Films with (100) faces that contain oxygen: work function, net spin moment per atom, surface energy and density of states near the Fermi level

The table lists the work function, net spin moment per atom, surface energy and density of states near the Fermi level of 13 films with (100) faces that contain oxygen, calculated with PBEsol in Quantum ESPRESSO.

<table>
<tr><th>crystal</th><th>crystal structure</th><th>film</th><th>work function (eV)</th><th>net moment per atom (μB)</th><th>surface energy (J/m²)</th><th>DOS within 0.2 eV of the Fermi level (states/eV per atom)</th></tr>
<tr><td>BaFe2S2O(100)</td><td>Pmmn</td><td>7.7 Å</td><td>3.60</td><td>1.143</td><td>0.502</td><td>0.5</td></tr>
<tr><td>SrFe2O3(100)</td><td>Cmmm</td><td>5.8 Å</td><td>3.16</td><td>1.111</td><td>0.924</td><td>0.6</td></tr>
<tr><td>NbMnO4(100)</td><td>I-4m2</td><td>5.8 Å</td><td>5.79</td><td>0.667</td><td>0.730</td><td>0.1</td></tr>
<tr><td>VMnO4(100)</td><td>Cmmm</td><td>12.6 Å</td><td>6.24</td><td>0.550</td><td>0.756</td><td>0.5</td></tr>
<tr><td>NbVO4(100)</td><td>P-42_1m</td><td>9.4 Å</td><td>5.25</td><td>0.333</td><td>1.054</td><td>0.4</td></tr>
<tr><td>VO2(100)</td><td>P4_2/mnm</td><td>4.5 Å</td><td>5.41</td><td>0.333</td><td>0.830</td><td>0.4</td></tr>
<tr><td>TiCrO4(100)</td><td>Cmmm</td><td>12.7 Å</td><td>6.30</td><td>0.333</td><td>0.723</td><td>0.4</td></tr>
<tr><td>TaVO4(100)</td><td>Cmmm</td><td>9.8 Å</td><td>4.19</td><td>0.292</td><td>1.163</td><td>0.4</td></tr>
<tr><td>NaNiO2(100)</td><td>C2/m</td><td>10.1 Å</td><td>5.14</td><td>0.250</td><td>0.959</td><td>0.2</td></tr>
<tr><td>LiNiO2(100)</td><td>C2/m</td><td>7.1 Å</td><td>6.42</td><td>0.249</td><td>1.167</td><td>0.5</td></tr>
<tr><td>TiVO4(100)</td><td>P-42_1m</td><td>4.6 Å</td><td>5.19</td><td>0.167</td><td>0.824</td><td>0.4</td></tr>
<tr><td>MoO2(100)</td><td>P4_2/mnm</td><td>11.5 Å</td><td>4.45</td><td>0.150</td><td>1.370</td><td>0.7</td></tr>
<tr><td>VGeO4(100)</td><td>Cmmm</td><td>9.5 Å</td><td>6.39</td><td>0.134</td><td>1.089</td><td>0.3</td></tr>
</table>

- Crystals with a larger net spin moment per atom tend to have a lower surface energy.
- SrFe2O3(100) and TiCrO4(100) do not follow this: SrFe2O3(100) has the larger net spin moment per atom (1.111 μB against 0.333 μB), but its surface energy is higher (0.924 J/m² against 0.723 J/m²).
- The largest net spin moment per atom belongs to BaFe2S2O(100) and the smallest net spin moment per atom to VGeO4(100).